Below are the volume per atom, density and band gap of 14 crystals that contain phosphorus. All values come from calculations with HSE06 in VASP.

```
crystal             volume per atom (Å³)  density (g/cm³)  band gap (eV)
YP (rock salt)                      22.7              4.4          0.000
Al2Ga4Sb3P3 (P3m1)                  24.5              4.5          0.211
Ga8Sb7P (P3m1)                      27.7              5.4          0.447
Ga2SbP (Pmc2_1)                     24.3              5.0          0.855
GaBAsP (Pmm2)                       16.7              4.6          0.863
Ga4SbP3 (P6_3mc)                    22.2              4.6          1.252
CaPbP2 (I-42d)                      29.7              4.3          1.477
ZnP2C (I-42d)                       24.9              2.3          1.583
CsNa2P (Heusler)                    27.2              3.2          1.596
InCdPS (R3m)                        25.6              4.7          1.604
AlGaAsP (Pmm2)                      21.6              3.9          1.925
AlCdPS (R3m)                        22.5              3.7          2.832
Na4P3C4N (Amm2)                     22.2              1.5          3.369
Li6PClO5 (F-43m)                    10.7              2.3          7.322
```

There is a general trend in the table. When the band gap is larger, the density is in most cases lower. Not every pair follows the tendency. InCdPS has the larger band gap (1.604 eV, compared with 0.000 eV for YP), yet its density is higher (4.7 g/cm³, compared with 4.4 g/cm³).

The largest band gap belongs to Li6PClO5, at 7.322 eV. The smallest band gap belongs to YP, at 0.000 eV. ZnP2C and InCdPS have nearly the same band gap (1.583 eV and 1.604 eV), but clearly different values of density: 2.3 g/cm³ and 4.7 g/cm³.